**Computed gap between filled and empty levels and defect formation energy for point defects in crystals that contain oxygen**

The following table contains the gap between filled and empty levels and defect formation energy of 10 point defects in crystals that contain oxygen. These values were obtained by calculation with PBE+D3(BJ), run in VASP.

| crystal | crystal structure | defect | gap between filled and empty levels (eV) | defect formation energy (eV) |
|---|---|---|---|---|
| MgSn5O6 | Cm | Sn vacancy (site 5 of 5), cell of 35 atoms | 0.000 | 2.62 |
| Mg2ZnO3 | P-3m1 | O vacancy (next to 6 Mg), cell of 23 atoms | 1.095 | 6.94 |
| NbI2O | C2 | Nb vacancy, cell of 31 atoms | 0.266 | 5.42 |
| HgO | P3_121 | Hg interstitial, cell of 25 atoms | 0.041 | 3.19 |
| CdH2O2 | P-3m1 | H interstitial, +1% biaxial strain in the (0001) plane, cell of 46 atoms | 0.000 | 0.69 |
| NiO2 | P-3m1 | F interstitial, cell of 28 atoms | 0.000 | 1.75 |
| AlHO2 | Cmc2_1 | H vacancy, +0.8% biaxial strain in the (010) plane, cell of 31 atoms | 0.128 | 3.10 |
| Hg2GeO4 | Fddd | Hg-on-Ge antisite, cell of 28 atoms | 0.087 | 6.79 |
| ZnSn3O4 | P-1 | Sn vacancy (site 2 of 3), cell of 31 atoms | 0.000 | 2.47 |
| Ge2CO2 | I-4m2 | O vacancy, −0.5% biaxial strain in the (001) plane, cell of 24 atoms | 1.257 | 3.50 |

A higher defect formation energy was usually found in the crystals whose gap between filled and empty levels was larger. This tendency did not hold for the O vacancy in Ge2CO2 and the Hg-on-Ge antisite in Hg2GeO4. Although the O vacancy in Ge2CO2 had the larger gap between filled and empty levels (1.257 eV against 0.087 eV), its defect formation energy of 3.50 eV was lower than the 6.79 eV of the Hg-on-Ge antisite in Hg2GeO4. Of the crystals in the table, the O vacancy in Mg2ZnO3 had the highest defect formation energy, at 6.94 eV, and the H interstitial in CdH2O2 the lowest, at 0.69 eV.